**Computed mean nearest-neighbour distance and maximum atomic spin moment for sheets that contain bromine**

The table below gives the mean nearest-neighbour distance and maximum atomic spin moment of 11 sheets that contain bromine, all calculated with PBE in GPAW 26.7.0.

<table>
<tr><th>crystal</th><th>mean nearest-neighbour distance (Å)</th><th>max. spin moment of an atom (μB)</th></tr>
<tr><td>CdCuBr4</td><td>2.603</td><td>0.456</td></tr>
<tr><td>VBrN</td><td>2.178</td><td>1.111</td></tr>
<tr><td>NiBr2</td><td>2.552</td><td>1.415</td></tr>
<tr><td>V2BrClO2</td><td>2.130</td><td>1.856</td></tr>
<tr><td>VBr3</td><td>2.546</td><td>1.894</td></tr>
<tr><td>CoNiBr4</td><td>2.563</td><td>2.413</td></tr>
<tr><td>Cr2Br3Cl3</td><td>2.423</td><td>2.752</td></tr>
<tr><td>CrBr3</td><td>2.520</td><td>2.776</td></tr>
<tr><td>Cr2I2Br3Cl</td><td>2.519</td><td>2.794</td></tr>
<tr><td>VCrBr6</td><td>2.526</td><td>2.797</td></tr>
<tr><td>Cr2I3Br3</td><td>2.611</td><td>2.816</td></tr>
</table>

Comparing maximum atomic spin moment with mean nearest-neighbour distance across these crystals, I find no recognisable pattern. Compare CdCuBr4 and Cr2I3Br3: nearly equal in mean nearest-neighbour distance (2.603 Å, 2.611 Å), yet clearly apart in maximum atomic spin moment (0.456 μB, 2.816 μB).